Point defects in crystals that contain silicon: change in volume per atom, distance to the site's neighbours and maximum gap near the Fermi level

Below are PBE results for 10 point defects in crystals that contain silicon. The calculations were run in VASP and give the change in volume per atom, distance to the site's neighbours and maximum gap near the Fermi level of each crystal.

```
crystal    crystal structure                                           defect  change in volume (%)  mean distance to neighbours (Å)  max. gap near the Fermi level (eV)
SiO2                      C2                                           25% Al                   9.8                             1.75                               5.365
LiSi2N3               Cmc2_1                       Ga-doped, cell of 36 atoms                   1.9                             1.91                               4.792
ZrSiO4                I4_1/a                       Ta-doped, cell of 24 atoms                  −1.3                             2.19                               3.400
Si2GeN4                   Pm                       Sn-doped, cell of 28 atoms                   4.2                             2.00                               2.928
SiGe3O8                 P2/m                                         8.33% Al                  −0.2                             1.90                               2.129
Zr2HfSiO8               Cmmm                       Nb-doped, cell of 48 atoms                  −0.3                             2.08                               1.566
Si4SnC5                I-4m2                        N-doped, cell of 50 atoms                  −0.5                             1.95                               1.063
TiPtSi                 I-4m2  25% Ta, −0.8% biaxial strain in the (001) plane                   1.1                             2.57                               0.928
SiC              zinc blende                                          6.25% P                   3.5                             2.18                               0.843
HfSiC2                  P3m1                                          5.56% P                   3.0                             2.37                               0.727
```

In this table, the distance to the site's neighbours mostly falls as the maximum gap near the Fermi level rises. A few crystals may depart from this. Ta-doped ZrSiO4 and N-doped Si4SnC5 run against this trend. Ta-doped ZrSiO4 has the larger maximum gap near the Fermi level (3.400 eV against 1.063 eV). Yet its distance to the site's neighbours is larger, at 2.19 Å against 1.95 Å.

Of all crystals listed, SiO2 with 25% Al has the largest maximum gap near the Fermi level (5.365 eV). HfSiC2 with 5.56% P has the smallest maximum gap near the Fermi level (0.727 eV). 3 crystals in the table contain carbon. Their mean maximum gap near the Fermi level is 0.878 eV. The remaining crystals average 3.015 eV.